## Results for crystals of space group P3m1: minimum direct gap, effective hole mass and formation energy

Listed below are the minimum direct gap, effective hole mass and formation energy of 9 crystals of space group P3m1, as calculated with r2SCAN using GPAW.

| crystal | minimum direct gap (eV) | hole mass (mₑ) | formation energy (eV/atom) |
|---|---|---|---|
| CaZn5O6 | 1.2 | 1.0 | −1.80 |
| MgZrN2 | 3.4 | 0.6 | −1.52 |
| Mg5HgS6 | 1.9 | 0.6 | −1.44 |
| Zn2Cd4Se3S3 | 1.2 | 0.4 | −0.80 |
| Cd5HgS6 | 1.1 | 0.4 | −0.73 |
| Al3P2N | 0.6 | 0.4 | −0.71 |
| Ga6As5P | 1.1 | 0.1 | −0.46 |
| Zn2HgTe3 | 0.7 | 0.2 | −0.44 |
| SiGe11 | 0.5 | 0.1 | 0.01 |

The formation energies and effective hole masses in the table are broadly anticorrelated: crystals with a higher formation energy mostly show a smaller effective hole mass. One deviation from the trend is found when Zn2HgTe3 is compared with Ga6As5P: with a higher formation energy (−0.44 eV/atom against −0.46 eV/atom), Zn2HgTe3 nevertheless has an effective hole mass that is larger (0.2 mₑ against 0.1 mₑ). With 0.01 eV/atom, SiGe11 has the highest formation energy of all crystals in the table, whereas the formation energy of CaZn5O6 is lowest, at −1.80 eV/atom.